### Entropy at 298 K and density in crystals of space group P4/nmm

The table lists entropy at 298 K and density for 12 crystals of space group P4/nmm. All values were calculated with PET-OMAD-S in UPET.

```
crystal,entropy at 298 K (J/(K·mol of atoms)),density (g/cm³)
HfSiO,23.89,9.656
TaMoN,22.14,13.281
SrHBr,30.10,4.483
TiAg,34.29,7.831
NaLiS,26.27,1.989
KCdSb,47.17,4.882
ZrSiSe,27.52,6.113
HfAg,40.45,12.627
RbLiSe,37.93,3.679
LiBeSb,27.64,4.371
KMgP,31.39,2.132
SrHCl,26.05,3.660
```

Entropy at 298 K and density do not follow each other in any clear way in this set.